### Lattice parameter a, effective electron mass and band gap for a set of crystals with the spinel structure that contain sulfur

The following table gathers calculated lattice parameter a, effective electron mass and band gap for 8 crystals with the spinel structure that contain sulfur. The calculations were performed in VASP at the PBE level.

| crystal | a (Å) | electron mass (mₑ) | band gap (eV) |
|---|---|---|---|
| Lu2HgS4 | 11.146 | 0.09 | 0.370 |
| In2CdS4 | 11.021 | 0.11 | 1.034 |
| ZnIn2S4 | 10.743 | 0.11 | 1.114 |
| La2CdS4 | 11.778 | 0.25 | 1.143 |
| Lu2CdS4 | 11.113 | 0.22 | 1.222 |
| CaSc2S4 | 11.052 | 0.65 | 1.961 |
| CaAl2S4 | 10.604 | 0.52 | 2.489 |
| CaLu2S4 | 11.327 | 0.50 | 2.685 |

On the whole, crystals with a larger band gap also have a larger effective electron mass, though the tendency is not without exceptions. Compare CaLu2S4 with CaSc2S4. With 2.685 eV against 1.961 eV, CaLu2S4 has a larger band gap, yet its effective electron mass of 0.50 mₑ is smaller than the 0.65 mₑ of CaSc2S4.